### Maximum zone-centre phonon frequency without LO shift, minimum optical phonon frequency and minimum direct gap for crystals that contain tellurium

The table below lists the maximum zone-centre phonon frequency without LO shift, minimum optical phonon frequency and minimum direct gap of 7 crystals that contain tellurium, all calculated with optB86b-vdW in VASP.

\begin{tabular}{lrrr}
\hline
crystal & max. phonon at Γ, no LO shift (cm⁻¹) & min. optical phonon at Γ (cm⁻¹) & minimum direct gap (eV) \\
\hline
Al2TeSe (R3m) & 436.61 & 54.57 & 1.2 \\
ZnTe (P6\_422) & 194.29 & 48.80 & 0.3 \\
Pb4TeSe3 (Pm-3m) & 105.91 & 14.09 & 0.2 \\
BaSrTe2 (R-3m) & 133.61 & 81.14 & 2.1 \\
AlAgTe2 (I-42d) & 307.55 & 25.98 & 1.1 \\
MoTe2 (P6\_3/mmc) & 285.20 & 25.28 & 1.0 \\
AlAuTe2 (I-42d) & 303.80 & 13.88 & 0.2 \\
\hline
\end{tabular}

Crystals with a higher minimum optical phonon frequency mostly have a larger minimum direct gap as well. Check ZnTe and AlAgTe2 for yourself. ZnTe has the higher minimum optical phonon frequency (48.80 cm⁻¹, against 25.98 cm⁻¹ for AlAgTe2), yet its minimum direct gap (0.3 eV) is smaller than that of AlAgTe2 (1.1 eV).